Below are 14 crystals that contain arsenic. Their elastic constant C12, elastic constant C44, shear modulus and volume per atom come from PET-OMat-S calculations carried out in UPET.

| crystal | structure | C12 (GPa) | C44 (GPa) | shear modulus (GPa) | volume per atom (Å³) |
|---|---|---|---|---|---|
| B2AsN | P3m1 | 145.8 | 107.0 | 76 | 9.92 |
| Co2Cu2SbAs | P4mm | 69.4 | 22.3 | 38 | 14.44 |
| Al4As3P | P-43m | 51.9 | 53.0 | 41 | 22.84 |
| Al4As3P | P3m1 | 45.1 | 35.0 | 41 | 22.84 |
| In3AsPN | P3m1 | 42.5 | 25.0 | 27 | 23.77 |
| Ga4SbAs2P | P-42m | 38.4 | 48.1 | 37 | 24.55 |
| InBAsP | R3m | 37.7 | 41.1 | 42 | 19.90 |
| Ga4SbAs3 | P-43m | 37.5 | 44.3 | 35 | 25.35 |
| Ga2In3As2P3 | R3m | 36.6 | 29.0 | 33 | 25.40 |
| In5AsP4 | R3m | 36.0 | 26.2 | 30 | 27.07 |
| Al3In2SbAs4 | R3m | 34.4 | 26.6 | 30 | 27.18 |
| GaInSbAs | R3m | 30.1 | 22.9 | 26 | 30.18 |
| ZnInAsTe | R3m | 29.6 | 19.7 | 23 | 29.69 |
| Ge3As4 | P-43m | 28.9 | 36.6 | 28 | 24.17 |

A larger volume per atom tends to go with a lower elastic constant C12 in this table. In5AsP4 and Ge3As4 go against this tendency: In5AsP4 has the larger volume per atom (27.07 Å³ against 24.17 Å³), yet its elastic constant C12, 36.0 GPa, is higher than that of Ge3As4, 28.9 GPa. In3AsPN and InBAsP also do not follow the rule. Judged by volume per atom, In3AsPN ranks above InBAsP (23.77 Å³ against 19.90 Å³), whereas its elastic constant C12 is higher than that of InBAsP, at 42.5 GPa compared with 37.7 GPa. The elastic constant C12 ranges from 28.9 GPa for Ge3As4 to 145.8 GPa for B2AsN.